### Fermi velocity, density and lattice parameter a for a set of crystals with the bcc structure

This section collects Fermi velocity, density and lattice parameter a for 9 crystals with the bcc structure. The values are results of LDA calculations carried out with ABINIT 10.8.3.

```
crystal  mean Fermi velocity (×10⁵ m/s)  density (g/cm³)  a (Å)
W                                  8.27             19.9   3.13
Au                                14.25             19.8   3.21
Ta                                 6.35             17.6   3.25
Ru                                 3.87             12.4   3.00
Bi                                13.86             11.8   3.88
Nb                                 5.82              9.0   3.25
Fe                                 4.31              8.9   2.75
Sb                                14.58              7.9   3.71
In                                15.18              7.7   3.67
```

The lattice parameter a and the Fermi velocity tend to rise together: a larger lattice parameter a usually comes with a higher Fermi velocity. An exception is found in Bi and In. The lattice parameter a is 3.88 Å for Bi and 3.67 Å for In, so Bi has the larger lattice parameter a, while its Fermi velocity, 13.86 ×10⁵ m/s, is lower than that of In, 15.18 ×10⁵ m/s. The same kind of deviation is seen between Nb and W. The lattice parameter a of Nb is larger than that of W (3.25 Å and 3.13 Å), and yet the Fermi velocity of Nb is lower, at 5.82 ×10⁵ m/s against 8.27 ×10⁵ m/s.